The following table gives calculated values for 10 films that contain zinc. The mean nearest-neighbour distance and density of states near the Fermi level were computed with PBEsol, and all runs were performed with the unnamed plane-wave code.

| crystal | crystal structure | film | mean nearest-neighbour distance (Å) | DOS within 0.2 eV of the Fermi level (states/eV per atom) |
|---|---|---|---|---|
| ZnCdO2(110) | P4/mmm | 4.5 Å | 2.13 | 0.065 |
| Zn4NiCuPt2(110) | – | 9 Å, Cu at the surface | 2.54 | 0.308 |
| ZnGaCuIr(100) | – | 10 Å, Cu at the surface | 2.54 | 0.358 |
| ZnCuAgPt(110) | – | 9 Å, Ag at the surface | 2.59 | 0.361 |
| ZnCu(11-20) | R-3m | 3.9 Å | 2.50 | 0.447 |
| ZnCuO2(110) | Pmma | 6.0 Å | 1.88 | 0.454 |
| LaMg2Zn2(100) | I4/mmm | 8.6 Å | 2.72 | 0.830 |
| Th3Zn4Hg2(11-20) | – | 7 Å, Zn at the surface | 2.84 | 1.067 |
| Th3LaZn2(110) | Fmm2 | 9.7 Å | 2.96 | 1.213 |
| Hf4ZnAu(110) | – | 9 Å, Zn at the surface | 2.87 | 1.351 |

In general, the higher the density of states near the Fermi level, the larger the mean nearest-neighbour distance, with some exceptions. One departure from the trend concerns ZnCuO2(110) and Zn4NiCuPt2(110). With a density of states near the Fermi level of 0.454 states/eV per atom, ZnCuO2(110) lies above Zn4NiCuPt2(110) at 0.308 states/eV per atom, but its mean nearest-neighbour distance, 1.88 Å, is smaller than that of Zn4NiCuPt2(110), 2.54 Å. Among all entries, the density of states near the Fermi level is highest for Hf4ZnAu(110), with 1.351 states/eV per atom, and lowest for ZnCdO2(110), with 0.065 states/eV per atom.